This brief records the change in volume per atom and distance to the site's neighbours calculated for 7 bromine-doped crystals. All values came from PBE calculations run in the unnamed code.

| crystal | crystal structure | defect | change in volume (%) | mean distance to neighbours (Å) |
|---|---|---|---|---|
| LaMo6S8 | R-3 | Br-doped, cell of 30 atoms | 2.0 | 2.692 |
| MnS | R-3m | Br-doped, cell of 28 atoms | 1.1 | 2.831 |
| RbCa2AsSe | I-4m2 | Br-doped, cell of 25 atoms | 1.1 | 2.903 |
| AlCuSeS | Cm | Br-doped, −2.25% biaxial strain in the (11-20) plane, cell of 36 atoms | 0.8 | 2.926 |
| Ge4Te3S | Cm | Br-doped, cell of 32 atoms | 1.0 | 2.983 |
| CaTe | rock salt | Br-doped, cell of 32 atoms | -1.0 | 3.250 |
| ZrGeTe | P4/nmm | Br-doped, cell of 24 atoms | -0.3 | 3.289 |

The largest distance to the site's neighbours in the table belonged to Br-doped ZrGeTe (3.289 Å), the smallest to Br-doped LaMo6S8 (2.692 Å). In general, the change in volume per atom was smaller where the distance to the site's neighbours was larger. Br-doped Ge4Te3S and Br-doped AlCuSeS went against this tendency. Br-doped Ge4Te3S had the larger distance to the site's neighbours (2.983 Å against 2.926 Å), yet its change in volume per atom (1.0 %) was larger than that of Br-doped AlCuSeS (0.8 %). For the 3 entries that contain tellurium, the mean distance to the site's neighbours came to 3.174 Å. For the others it came to 2.838 Å.